### Computed values of elastic constant C44, formation energy and Debye temperature for crystals that contain caesium

Calculations with PBE in VASP 6.6.1 were carried out for 18 crystals that contain caesium. The table gives the resulting elastic constant C44, formation energy and Debye temperature.

| crystal | structure | C44 (GPa) | formation energy (eV/atom) | elastic Debye temperature (K) |
|---|---|---|---|---|
| CsHgSb | P6_3/mmc | 7.7 | -0.3920 | 128.5 |
| CsCdIBr2 | P4/mmm | 8.1 | -1.2308 | 147.3 |
| Cs3Br2Cl | P-6m2 | 5.9 | -1.8862 | 109.7 |
| CsTlCl2 | P-3m1 | 7.8 | -1.4877 | 116.2 |
| CsCuCl3 | cubic perovskite | 22.4 | -1.1149 | 238.8 |
| CsTlI2 | P4/mmm | 2.1 | -1.1639 | 86.2 |
| CsBaI3 | cubic perovskite | 1.8 | -1.7669 | 94.9 |
| CsRbClF | P4mm | 3.4 | -2.2711 | 136.2 |
| CsAu3O2 | P-3m1 | 1.5 | -0.4546 | 59.3 |
| CsTlBr3 | cubic perovskite | 5.3 | -1.2008 | 110.8 |
| CsNaI2 | P-3m1 | 6.5 | -1.4674 | 107.6 |
| CsTlI3 | cubic perovskite | 4.3 | -0.9766 | 88.0 |
| Cs3NbO8 | I-42m | 8.0 | -1.4366 | 186.7 |
| Cs2Rb2PCl | R-3m | 4.7 | -0.7539 | 111.4 |
| Cs2GeF6 | Fm-3m | 6.0 | -2.7715 | 148.5 |
| CsRbSnI6 | F-43m | 4.6 | -1.0226 | 83.0 |
| CsMnF3 | cubic perovskite | 31.2 | -2.5473 | 311.4 |
| CsPbI3 | cubic perovskite | 3.5 | -1.1279 | 106.8 |

On the whole, the Debye temperature is higher where the elastic constant C44 is higher, though the tendency is not strict. The tendency does not hold for CsNaI2 and CsRbClF. Although the elastic constant C44 of CsNaI2 is higher (6.5 GPa, compared with 3.4 GPa), its Debye temperature of 107.6 K is lower than the 136.2 K of CsRbClF. Calculations of this kind do not establish whether all of these crystals can be made, and some of them exist only on paper.